Computed minimum direct gap and effective electron mass of crystals of space group R-3m that contain oxygen

The following table holds the minimum direct gap and effective electron mass of 11 crystals of space group R-3m that contain oxygen. All values come from calculations with PBEsol in FLEUR.

```
crystal  minimum direct gap (eV)  electron mass (mₑ)
NaRhO2                      1.36               0.833
MgGeO2                      1.38               0.505
LiRhO2                      1.42               1.070
KRhO2                       1.65               0.996
LiInO2                      1.90               0.319
ZrGeO4                      2.08               0.460
RbLaO2                      3.35               0.682
Mg4ZnO5                     3.40               0.360
NaLaO2                      4.35               0.452
NaScO2                      4.69               1.113
LiAlO2                      6.49               0.513
```

NaScO2 has the largest effective electron mass in the table (1.113 mₑ), and LiInO2 has the smallest effective electron mass (0.319 mₑ). For these crystals, knowing the effective electron mass tells us little about the minimum direct gap. The 3 crystals that contain rhodium have a mean effective electron mass of 0.966 mₑ, and the others have one of 0.550 mₑ.